Table of effective hole mass, mean nearest-neighbour distance, effective electron mass and formation energy for crystals of four elements

Calculated effective hole mass, mean nearest-neighbour distance, effective electron mass and formation energy for 10 crystals of four elements. Method: r2SCAN. Code: VASP.

| crystal | structure | hole mass (mₑ) | mean nearest-neighbour distance (Å) | electron mass (mₑ) | formation energy (eV/atom) |
|---|---|---|---|---|---|
| ZrHfGe2O8 | P-1 | 1.9 | 1.92 | 0.51 | -2.7620 |
| Cs3Mg3BrCl8 | Cm | 1.7 | 2.74 | 0.42 | -2.2323 |
| Zn5PbSe3S3 | Cm | 0.7 | 2.40 | 0.23 | -0.7729 |
| TiMnAlPt | F-43m | 0.5 | 2.61 | 0.94 | -0.7231 |
| LiZrAlPd | F-43m | 0.8 | 2.74 | 1.06 | -0.6877 |
| ZnCd2HgS4 | P1 | 0.4 | 2.44 | 0.13 | -0.6756 |
| AlGaIn3N5 | R3m | 0.2 | 2.01 | 0.09 | -0.4374 |
| Ga5SbAs3P | Cm | 0.1 | 2.44 | 0.06 | -0.3987 |
| ZnSiAsP | I2_12_12_1 | 0.3 | 2.32 | 0.35 | -0.3333 |
| AlIn3Sb2P2 | Cmm2 | 0.1 | 2.55 | 0.07 | -0.2886 |

As formation energy goes up, effective hole mass mostly goes down. A few rows do not fit. One case that does not fit: LiZrAlPd against Zn5PbSe3S3. The formation energy of LiZrAlPd is higher (-0.6877 eV/atom against -0.7729 eV/atom). Its effective hole mass is larger (0.8 mₑ against 0.7 mₑ). The formation energy of AlIn3Sb2P2 is the highest here, -0.2886 eV/atom. That of ZrHfGe2O8 is the lowest, -2.7620 eV/atom. Average formation energy: -0.3402 eV/atom over the 3 crystals that contain phosphorus, -1.1844 eV/atom over all others.